### Maximum zone-centre phonon frequency without LO shift, static permittivity and electronic permittivity of crystals of four elements

The data set covers 11 crystals of four elements. For each of them it gives the maximum zone-centre phonon frequency without LO shift, static permittivity and electronic permittivity, calculated with r2SCAN using the unnamed plane-wave code.

```
crystal,structure,"max. phonon at Γ, no LO shift (cm⁻¹)",static relative permittivity,electronic relative permittivity
MgCdGe2P4,I-4,384.2,11.8,9.497
ZnAlSbTe,R3m,320.2,11.2,9.059
Sc3AlIn2N6,P31m,658.4,12.4,6.034
Ba2TaBiO6,C2/m,774.3,106.6,5.138
NaZr2BiO6,R3,774.7,34.1,4.765
SrLi2SnS4,I-42m,365.3,9.9,4.654
ScAlSb2O6,R3m,760.5,13.0,4.525
ZrHfTi2O8,Cm,861.9,19.6,4.499
Ba2YSbO6,Fm-3m,760.1,21.7,3.954
ZrHfSi2O8,Cm,953.0,17.6,3.584
Ga3AsP2O12,C2,1184.5,5.7,2.703
```

Of all entries, Ga3AsP2O12 has the highest maximum zone-centre phonon frequency without LO shift (1184.5 cm⁻¹) and ZnAlSbTe the lowest (320.2 cm⁻¹). Crystals with a higher electronic permittivity mostly have a lower maximum zone-centre phonon frequency without LO shift, though not every pair follows this. One exception is NaZr2BiO6: its electronic permittivity is higher than that of Ba2YSbO6 (4.765 against 3.954), yet its maximum zone-centre phonon frequency without LO shift is higher, at 774.7 cm⁻¹ against 760.1 cm⁻¹. Of the entries, 7 contain oxygen. Their mean maximum zone-centre phonon frequency without LO shift is 867.0 cm⁻¹, while the remaining crystals average 432.0 cm⁻¹.